### Calculated shear modulus, transverse speed of sound and mean nearest-neighbour distance of crystals of space group Cm

For 7 crystals of space group Cm, we report the shear modulus, transverse speed of sound and mean nearest-neighbour distance as obtained from calculations with MACE-MPA-0, run in MACE.

| crystal | shear modulus (GPa) | transverse speed of sound (km/s) | mean nearest-neighbour distance (Å) |
|---|---|---|---|
| Li4SiGeO6 | 46.5 | 4.002 | 1.7735 |
| LuNb2AlO8 | 52.2 | 3.179 | 1.9324 |
| Mg3Zn2HgO6 | 33.4 | 2.516 | 2.0109 |
| Cu2HgSnSeS3 | 19.4 | 1.850 | 2.3914 |
| ZnHgSe2 | 16.7 | 1.605 | 2.5475 |
| ZnHg3Se4 | 13.8 | 1.401 | 2.6036 |
| BaSr3Hg2Bi4 | 9.3 | 1.139 | 3.1762 |

The shear moduli and mean nearest-neighbour distances in the table broadly move in opposite directions, so that a crystal with a higher shear modulus usually has a smaller mean nearest-neighbour distance. Set against Li4SiGeO6, LuNb2AlO8 breaks the pattern: with 52.2 GPa its shear modulus is higher than the 46.5 GPa of Li4SiGeO6, but with 1.9324 Å its mean nearest-neighbour distance is larger than the 1.7735 Å of Li4SiGeO6.